Calculated electron affinity and minimum direct gap for films with (11-20) faces

Below you'll find electron affinity and minimum direct gap for 20 films with (11-20) faces. These are calculated values. I used GPAW 26.7.0 with PBE.

```
crystal	crystal structure	film	electron affinity (eV)	minimum direct gap (eV)
Ga2BiSb(11-20)	R3m	9.0 Å	4.0	0.473
GeTe(11-20)	R3m	6.3 Å	4.3	0.675
In2PN(11-20)	P3m1	7.8 Å	4.6	0.678
In3Sb2P(11-20)	P3m1	6.8 Å	4.3	0.697
AlGaSbAs(11-20)	R3m	10.6 Å	4.3	0.854
Rb2PtC2(11-20)	P-3m1	11.0 Å	1.3	0.866
CdSnTe2(11-20)	R-3m	8.9 Å	4.2	0.937
K2PdC2(11-20)	P-3m1	5.2 Å	0.7	1.046
HgCdTe2(11-20)	P3m1	9.4 Å	4.1	1.139
InAs(11-20)	wurtzite	6.5 Å	4.1	1.149
Al2BiAs(11-20)	R3m	4.3 Å	3.5	1.687
AlAs(11-20)	wurtzite	16.2 Å	3.8	1.700
GaAs(11-20)	wurtzite	4.1 Å	3.7	1.815
AlCuTe2(11-20)	R-3m	4.0 Å	3.3	2.023
Zn2CdTe3(11-20)	P3m1	4.5 Å	3.3	2.154
SrPbTe2(11-20)	R-3m	4.7 Å	2.7	2.252
MgCd3Te2Se2(11-20)	P3m1	4.5 Å	3.5	2.332
KYS2(11-20)	R-3m	4.0 Å	2.3	3.038
LiMgH3(11-20)	R3c	5.0 Å	2.2	3.159
CsMgHCl2(11-20)	–	7 Å, H at the surface	1.2	4.175
```

For electron affinity, In2PN(11-20) is at the top with 4.6 eV. K2PdC2(11-20) is at the bottom with 0.7 eV. There is a rough inverse trend. A larger electron affinity mostly comes with a smaller minimum direct gap.

K2PdC2(11-20) and MgCd3Te2Se2(11-20) are a counterexample. With 3.5 eV against 0.7 eV, MgCd3Te2Se2(11-20) has the larger electron affinity. But its minimum direct gap is larger: 2.332 eV, against 1.046 eV for K2PdC2(11-20). Another case is GaAs(11-20) against Rb2PtC2(11-20). With 3.7 eV against 1.3 eV, GaAs(11-20) has the larger electron affinity. Even so, its minimum direct gap is larger: 1.815 eV for GaAs(11-20) and 0.866 eV for Rb2PtC2(11-20). Group the crystals by whether they contain indium. The 3 that do have a mean electron affinity of 4.3 eV. The others come to 3.1 eV.